### Table of Poisson's ratio, longitudinal speed of sound and bulk modulus for crystals of space group P4mm

For 18 crystals of space group P4mm, the Poisson's ratio, longitudinal speed of sound and bulk modulus were calculated with PET-OMat-S in UPET. The results are listed in the table below.

| crystal | Poisson's ratio | longitudinal speed of sound (km/s) | bulk modulus (GPa) |
|---|---|---|---|
| MnFeCoPd | 0.355 | 5.130 | 159.4 |
| TaAlNiRu | 0.360 | 5.026 | 192.1 |
| TiTaAlW | 0.291 | 4.994 | 166.1 |
| MnFe2Co5Pt2 | 0.310 | 4.957 | 179.3 |
| Mg2Fe3Co3C2 | 0.241 | 6.659 | 153.6 |
| MnFeCo2Ni2Pt2 | 0.290 | 4.889 | 177.2 |
| Hf2TiVN4 | 0.270 | 6.527 | 246.2 |
| CoPdSiGe | 0.355 | 5.261 | 156.2 |
| CuPtIrRu | 0.284 | 4.871 | 231.6 |
| MnFe2Co | 0.221 | 5.534 | 131.5 |
| Fe5Ni2Pd2Pt | 0.233 | 5.106 | 148.5 |
| Co3Cu3Pt2 | 0.313 | 4.644 | 171.8 |
| AlInCoCu | 0.314 | 4.808 | 112.8 |
| Ta2SeSN2 | 0.322 | 5.270 | 184.5 |
| CrAlInCu | 0.287 | 4.820 | 97.0 |
| NiPd3PtSi5 | 0.469 | 4.601 | 167.9 |
| TaNbCr2N2 | 0.283 | 7.049 | 294.8 |
| MnFe3Co2Pd2 | 0.317 | 5.338 | 163.0 |

No crystal in the table exceeds the bulk modulus of TaNbCr2N2, which is 294.8 GPa, and none falls below that of CrAlInCu, which is 97.0 GPa. Here the bulk modulus and the longitudinal speed of sound do not vary together in any recognizable way. With bulk moduli of 153.6 GPa and 156.2 GPa, Mg2Fe3Co3C2 and CoPdSiGe are almost equal in bulk modulus. Their longitudinal speeds of sound, 6.659 km/s and 5.261 km/s, are not.